## Films that contain barium: mean nearest-neighbour distance and band gap

The mean nearest-neighbour distance and band gap of 10 films that contain barium are collected here. Each value is the result of a calculation with PBE in VASP.

```json
[
  {"crystal": "BaNa9(11-20)", "crystal structure": "P-6m2", "film": "3.9 Å", "mean nearest-neighbour distance (Å)": 3.4848, "band gap (eV)": 0.0},
  {"crystal": "BaPb(010)", "crystal structure": "Cmcm", "film": "6.5 Å", "mean nearest-neighbour distance (Å)": 3.4407, "band gap (eV)": 0.0},
  {"crystal": "BaSb2(010)", "crystal structure": "C2/m", "film": "10.3 Å", "mean nearest-neighbour distance (Å)": 3.0926, "band gap (eV)": 0.0},
  {"crystal": "BaCaCl4(110)", "crystal structure": "–", "film": "10 Å, Ca at the surface", "mean nearest-neighbour distance (Å)": 2.8772, "band gap (eV)": 4.4},
  {"crystal": "BaO(110)", "crystal structure": "rock salt", "film": "9.9 Å", "mean nearest-neighbour distance (Å)": 2.6464, "band gap (eV)": 1.3},
  {"crystal": "BaCo2As2(101)", "crystal structure": "I4/mmm", "film": "3.8 Å", "mean nearest-neighbour distance (Å)": 2.4738, "band gap (eV)": 0.0},
  {"crystal": "BaMg2N2(110)", "crystal structure": "–", "film": "11 Å, Ba at the surface", "mean nearest-neighbour distance (Å)": 2.1798, "band gap (eV)": 0.0},
  {"crystal": "BaSrMg4N4(110)", "crystal structure": "–", "film": "11 Å, Sr at the surface", "mean nearest-neighbour distance (Å)": 2.1688, "band gap (eV)": 0.0},
  {"crystal": "BaLaGaO4(100)", "crystal structure": "I4mm", "film": "7.9 Å", "mean nearest-neighbour distance (Å)": 2.1445, "band gap (eV)": 2.1},
  {"crystal": "BaCaMg4N4(110)", "crystal structure": "–", "film": "11 Å, Ca at the surface", "mean nearest-neighbour distance (Å)": 2.1364, "band gap (eV)": 0.0}
]
```

The band gap and the mean nearest-neighbour distance show no clear relation in this table. The mean nearest-neighbour distance ranges from 2.1364 Å for BaCaMg4N4(110) to 3.4848 Å for BaNa9(11-20).